**Crystals of space group I4_1md: elastic constant C33, elastic constant C13 and elastic constant C11**

This table lists elastic constant C33, elastic constant C13 and elastic constant C11 for 12 crystals of space group I4_1md, all calculated with SevenNet-0 in SevenNet.

```
crystal	C33 (GPa)	C13 (GPa)	C11 (GPa)
Al2TeS2	34.1	10.01	46
LaAuSi	124.0	79.15	113
NbAs	147.6	107.99	229
WAs	195.5	186.77	216
NbP	229.3	127.04	291
RuWO4	292.9	205.73	411
FeMoB2	305.0	230.67	334
YTaO4	357.6	120.16	344
TiMoB2	409.9	194.02	367
CrMoB2	425.3	259.82	389
NbN	470.6	195.22	559
TaN	499.7	216.80	583
```

- There's a general trend here: the higher the elastic constant C33, the higher the elastic constant C11, more or less.
- YTaO4 and RuWO4 don't follow the trend. The elastic constant C33 of YTaO4 is 357.6 GPa, that of RuWO4 292.9 GPa, yet YTaO4 has the lower elastic constant C11: 344 GPa against 411 GPa.
- TaN has the highest elastic constant C11 here, 583 GPa. At the other end is Al2TeS2, with 46 GPa.
- Elastic constant C11 decreases step by step as one element moves down its group: NbN 559 GPa, NbP 291 GPa, NbAs 229 GPa.